### Crystals of space group C2/m that contain oxygen: volume per atom, band gap and formation energy

This record gives calculated volume per atom, band gap and formation energy for 8 crystals of space group C2/m that contain oxygen. The calculations were run in SIESTA 5.4.2 with WC. Unlike the other columns, the mean atomic mass came directly from the composition.

```
crystal,volume per atom (Å³),mean atomic mass (u),band gap (eV),formation energy (eV/atom)
MgSiO3,9.3,20.1,4.305,-2.7082
NaLiSc2O4,11.0,23.0,4.010,-3.0890
Mg2TiGeO6,9.6,26.5,2.271,-2.5449
TiO,10.5,31.9,0.000,-2.7213
La4Y2O9,15.2,58.5,3.835,-3.6141
Ba4TiSnO8,15.7,60.3,2.833,-2.9693
Ba4ZrSnO8,16.5,63.4,3.128,-3.0160
Ba4HfSnO8,16.4,69.6,3.106,-3.0429
```

As a rule, where the volume per atom was larger, the mean atomic mass was higher too. Against the tendency, NaLiSc2O4 shows a larger volume per atom than Mg2TiGeO6 (11.0 Å³ vs. 9.6 Å³), while its mean atomic mass is lower (23.0 u vs. 26.5 u). Averaged over the 3 crystals that contain tin, the volume per atom was 16.2 Å³. For the rest it was 11.1 Å³. The volume per atom was largest for Ba4ZrSnO8 (16.5 Å³) and smallest for MgSiO3 (9.3 Å³).